The table below lists the density of states near the Fermi level and volume per atom of 18 crystals that contain molybdenum, calculated with optB88-vdW in CP2K 2026.2.

| crystal | DOS within 0.2 eV of the Fermi level (states/eV per atom) | volume per atom (Å³) |
|---|---|---|
| TaMoN2 (P-6m2) | 0.482 | 10.6 |
| HfMoN2 (P-6m2) | 0.651 | 10.9 |
| MoSnTeSe3 (P3m1) | 0.325 | 26.2 |
| MoN (WC type) | 0.577 | 10.3 |
| WMoC (I4_1md) | 0.407 | 12.4 |
| TaMoTe3S (P3m1) | 0.587 | 25.6 |
| Ta3Mo2 (R-3m) | 0.714 | 17.1 |
| Ti2WMoCN (Imm2) | 0.820 | 12.7 |
| HfMoPb2S4 (P-6m2) | 0.597 | 23.1 |
| TiMoGe2 (P-6m2) | 0.642 | 16.5 |
| MoN (NiAs type) | 0.884 | 10.3 |
| HfMoS4 (Cm) | 0.559 | 19.9 |
| Ta2W3Mo (Cmm2) | 0.522 | 16.7 |
| PtMoTe4 (P2/m) | 0.705 | 27.5 |
| ZrMoN2 (R-3m) | 0.556 | 11.1 |
| Nb3W2Mo (P3m1) | 0.608 | 17.0 |
| TaMoC2 (P4/mmm) | 0.474 | 10.9 |
| Hf2NbMoC4 (R3m) | 0.325 | 11.6 |

In this table, density of states near the Fermi level and volume per atom show no clear relation. For MoN (WC type) the density of states near the Fermi level is 0.577 states/eV per atom and the volume per atom 10.3 Å³. For TaMoTe3S these are 0.587 states/eV per atom and 25.6 Å³: nearly the same density of states near the Fermi level, clearly different volume per atom.